## Calculated effective hole masses across crystals of three elements

The table lists the effective hole masses of 17 crystals of three elements, which we calculate with WC in Quantum ESPRESSO 7.5. A relaxation with PBEsol precedes these calculations and fixes the structures. The column for mean atomic mass follows directly from each formula and involves no calculation of the crystal.

```json
[
  {"crystal": "NaLi5S3 (Imm2)", "mean atomic mass (u)": 17, "hole mass (mₑ)": 0.78},
  {"crystal": "B3P2N (P3m1)", "mean atomic mass (u)": 18, "hole mass (mₑ)": 0.31},
  {"crystal": "B12SbP (R3m)", "mean atomic mass (u)": 20, "hole mass (mₑ)": 0.65},
  {"crystal": "Al5GaN6 (P3m1)", "mean atomic mass (u)": 24, "hole mass (mₑ)": 0.76},
  {"crystal": "GaBN2 (P3m1)", "mean atomic mass (u)": 27, "hole mass (mₑ)": 0.71},
  {"crystal": "MgNi2O3 (P-3m1)", "mean atomic mass (u)": 32, "hole mass (mₑ)": 1.39},
  {"crystal": "ScGaO3 (R3m)", "mean atomic mass (u)": 33, "hole mass (mₑ)": 0.65},
  {"crystal": "Al3As2P (Cc)", "mean atomic mass (u)": 44, "hole mass (mₑ)": 0.27},
  {"crystal": "ZrSnO4 (Cmmm)", "mean atomic mass (u)": 46, "hole mass (mₑ)": 1.71},
  {"crystal": "LaScO3 (P3m1)", "mean atomic mass (u)": 46, "hole mass (mₑ)": 1.98},
  {"crystal": "YGaN2 (R-3m)", "mean atomic mass (u)": 47, "hole mass (mₑ)": 0.67},
  {"crystal": "GaInN2 (R-3m)", "mean atomic mass (u)": 53, "hole mass (mₑ)": 0.59},
  {"crystal": "LuScO3 (R3m)", "mean atomic mass (u)": 54, "hole mass (mₑ)": 0.90},
  {"crystal": "GaInP2 (P-4m2)", "mean atomic mass (u)": 62, "hole mass (mₑ)": 0.15},
  {"crystal": "AlInAs2 (R3m)", "mean atomic mass (u)": 73, "hole mass (mₑ)": 0.09},
  {"crystal": "BaBrF (P4/nmm)", "mean atomic mass (u)": 79, "hole mass (mₑ)": 1.06},
  {"crystal": "Al3GaSb4 (I-42m)", "mean atomic mass (u)": 80, "hole mass (mₑ)": 0.14}
]
```

The table places LaScO3 at the top in effective hole mass, with 1.98 mₑ, and AlInAs2 at the bottom, with 0.09 mₑ. Across the table, the effective hole mass gives no clear guide to the mean atomic mass. The mean effective hole mass reaches 1.33 mₑ among the 5 crystals that contain oxygen and 0.52 mₑ among the rest.